For 13 point defects in crystals that contain oxygen, the table gives the distance to the site's neighbours and substitution energy as calculated with optPBE-vdW in VASP.

```json
[
  {"crystal": "La2O3", "crystal structure": "P-3m1", "defect": "V-doped, cell of 45 atoms", "mean distance to neighbours (Å)": 2.568, "substitution energy (eV)": 4.055},
  {"crystal": "La2BiO2", "crystal structure": "I4/mmm", "defect": "F-doped, cell of 25 atoms", "mean distance to neighbours (Å)": 2.515, "substitution energy (eV)": -0.285},
  {"crystal": "AlAgO2", "crystal structure": "Pna2_1", "defect": "P-doped, cell of 32 atoms", "mean distance to neighbours (Å)": 2.339, "substitution energy (eV)": 4.961},
  {"crystal": "GeO2", "crystal structure": "Pbcn", "defect": "Se-doped, cell of 24 atoms", "mean distance to neighbours (Å)": 2.296, "substitution energy (eV)": 6.395},
  {"crystal": "Li3PO4", "crystal structure": "Pmn2_1", "defect": "Br-doped, cell of 32 atoms", "mean distance to neighbours (Å)": 2.282, "substitution energy (eV)": 6.269},
  {"crystal": "MgO", "crystal structure": "rock salt", "defect": "Ge-doped, cell of 54 atoms", "mean distance to neighbours (Å)": 2.255, "substitution energy (eV)": 5.327},
  {"crystal": "SnO2", "crystal structure": "P4_2/mnm", "defect": "Y-doped, cell of 24 atoms", "mean distance to neighbours (Å)": 2.230, "substitution energy (eV)": -2.967},
  {"crystal": "WO3", "crystal structure": "P4/ncc", "defect": "In-doped, cell of 32 atoms", "mean distance to neighbours (Å)": 2.080, "substitution energy (eV)": 8.903},
  {"crystal": "InGaZnO4", "crystal structure": "R3m", "defect": "Cr-doped, cell of 28 atoms", "mean distance to neighbours (Å)": 2.065, "substitution energy (eV)": -0.656},
  {"crystal": "ScVO4", "crystal structure": "I4_1/a", "defect": "Bi-doped, cell of 24 atoms", "mean distance to neighbours (Å)": 2.039, "substitution energy (eV)": 6.428},
  {"crystal": "ZnO", "crystal structure": "zinc blende", "defect": "Fe-doped, cell of 32 atoms", "mean distance to neighbours (Å)": 1.975, "substitution energy (eV)": 1.191},
  {"crystal": "BaFeO3", "crystal structure": "P6_3/mmc", "defect": "Mn-doped, cell of 30 atoms", "mean distance to neighbours (Å)": 1.938, "substitution energy (eV)": -1.300},
  {"crystal": "CaWO4", "crystal structure": "I4_1/a", "defect": "Nb-doped, cell of 24 atoms", "mean distance to neighbours (Å)": 1.879, "substitution energy (eV)": 0.731}
]
```

The distance to the site's neighbours ranges from 1.879 Å for Nb-doped CaWO4 to 2.568 Å for V-doped La2O3. The values of distance to the site's neighbours and substitution energy in the table appear unrelated. All defects are taken as neutral, with energies for atoms exchanged with the pure elements.